### Maximum shift of a host atom, outward shift of the neighbours and density of states near the Fermi level in point defects in crystals that contain aluminium from calculations

This table lists the maximum shift of a host atom, outward shift of the neighbours and density of states near the Fermi level of 17 point defects in crystals that contain aluminium. The values were calculated with r2SCAN in VASP 6.6.1.

```
crystal,crystal structure,defect,max. shift of a host atom (Å),mean outward shift of neighbours (Å),DOS within 0.4 eV of the Fermi level (states/eV per atom)
Al2AgPd,Heusler,"Al vacancy, cell of 31 atoms",0.1,-0.03,0.235
MgAl2,Cmmm,"Al vacancy (site 2 of 3), cell of 35 atoms",0.2,-0.02,0.388
Zr2AlC,P6_3/mmc,"Zr-on-Al antisite, cell of 32 atoms",0.1,0.02,0.448
TiTaAl6,Cmmm,"Ti-on-Ta antisite, cell of 32 atoms",0.0,-0.01,0.327
LiAl2Pt,Heusler,"Al-on-Pt antisite, cell of 32 atoms",0.1,0.10,0.179
Al2Pt,antifluorite,"Al-on-Pt antisite, cell of 48 atoms",0.1,0.10,0.354
AlRu,CsCl type,"Ru-on-Al antisite, cell of 32 atoms",0.0,0.00,0.779
TiNbAl5Cu,P4/mmm,"Al-on-Ti antisite, cell of 32 atoms",0.1,0.02,0.487
Al2RhIr,P4/mmm,"Al-on-Rh antisite, cell of 32 atoms",0.1,0.05,0.298
AlGaCu,half-Heusler,"Ga vacancy, cell of 23 atoms",0.0,0.02,0.291
Ti2AlC,P6_3/mmc,"Al-on-C antisite, cell of 32 atoms",0.2,0.24,0.443
Al3In3P2N4,P3m1,"In-on-Al antisite (next to 3 N and 1 P), cell of 36 atoms",0.3,0.24,0.073
Al6Cu2Ru,P-3m1,"Ru vacancy, cell of 35 atoms",0.1,0.01,0.343
Al4NiRhRu2,Pmm2,"Ni-on-Al antisite (next to 6 Al, 2 Rh and 6 Ru), cell of 32 atoms",0.0,-0.02,0.329
Al4W,Cm,"W-on-Al antisite (site 6 of 7), cell of 30 atoms",0.2,-0.02,0.286
NbAlRu2,Heusler,"Nb vacancy, cell of 31 atoms",0.0,-0.01,0.411
Al3Sn,I4/mmm,"Sn vacancy, cell of 31 atoms",1.2,-0.21,0.405
```

The density of states near the Fermi level ranges from 0.073 states/eV per atom for the In-on-Al antisite in Al3In3P2N4 to 0.779 states/eV per atom for the Ru-on-Al antisite in AlRu. In this table, the maximum shift of a host atom and the density of states near the Fermi level are not clearly related. I split the table into two groups. The 4 crystals that contain ruthenium have a mean density of states near the Fermi level of 0.466 states/eV per atom. For the rest, the mean is 0.324 states/eV per atom.